### Ionisation energy, electron affinity and band gap of single layers that contain selenium

This table brings together 9 single layers that contain selenium and reports their ionisation energy, electron affinity and band gap, which we compute with r2SCAN in VASP 6.6.1. We take the geometries from an earlier relaxation with PBE.

```
crystal,ionisation energy (eV),electron affinity (eV),band gap (eV)
MoTeSe,5.19,3.9,1.3
Pt3Se2S4,6.37,4.6,1.8
Bi2Sb2Te3SeS2,5.55,4.7,0.9
TiSeS,6.37,5.8,0.6
GaSe,6.10,3.8,2.3
WSeS,5.55,3.8,1.7
WMoSe2S2,5.68,4.1,1.6
Sn2Se3S,6.37,5.3,1.1
MgSbSe3,6.32,4.9,1.4
```

Of all entries, GaSe shows the largest band gap (2.3 eV), while TiSeS shows the smallest (0.6 eV). On the whole, the band gap falls as the electron affinity rises: where the electron affinity is larger, the band gap is mostly smaller. One exception involves Pt3Se2S4 and MoTeSe. Although Pt3Se2S4 has the larger electron affinity, with 4.6 eV against 3.9 eV, its band gap of 1.8 eV is larger than that of MoTeSe, 1.3 eV.